Distance to the site's neighbours and change in volume per atom of bromine-doped crystals

Here we collect 14 bromine-doped crystals. For each, the distance to the site's neighbours and change in volume per atom were calculated with PET-OMat-S+D3(BJ), using UPET 0.3.1.

\begin{tabular}{lrrrr}
\hline
crystal & crystal structure & defect & mean distance to neighbours (Å) & change in volume (\%) \\
\hline
MgI2 & CdI2 type & Br-doped, cell of 27 atoms & 2.725 & -0.92 \\
SiSe2 & Ibam & Br-doped, cell of 36 atoms & 2.449 & -0.34 \\
Hf3Se5S & P3m1 & Br-doped, cell of 36 atoms & 2.771 & -0.29 \\
ScSbTeSe2 & R3m & Br-doped, cell of 35 atoms & 2.763 & -0.14 \\
Te & P3\_221 & Br-doped, +1\% biaxial strain in the (0001) plane, cell of 27 atoms & 3.301 & 0.15 \\
Sc2S3 & Fddd & Br-doped, cell of 40 atoms & 2.783 & 0.28 \\
Ga2SeS & P-6m2 & Br-doped, cell of 32 atoms & 2.622 & 0.30 \\
Sb2Se3 & Pnma & Br-doped, cell of 40 atoms & 2.934 & 0.49 \\
BiSbTeSe2 & R3m & Br-doped, cell of 35 atoms & 3.038 & 0.69 \\
Zn3CdS4 & P3m1 & Br-doped, cell of 32 atoms & 2.717 & 0.82 \\
MoSeS & P-6m2 & Br-doped, cell of 24 atoms & 2.610 & 1.59 \\
In2SeS & R3m & Br-doped, cell of 32 atoms & 2.815 & 1.80 \\
HfSnS4 & Imma & Br-doped, cell of 24 atoms & 2.874 & 2.05 \\
SiO2 & C2/c & Br-doped, cell of 36 atoms & 2.342 & 7.30 \\
\hline
\end{tabular}

We find no clear connection between the distance to the site's neighbours and the change in volume per atom in these crystals. Br-doped SiO2 has the largest change in volume per atom of the table, 7.30 %. At the other end is Br-doped MgI2, with -0.92 %.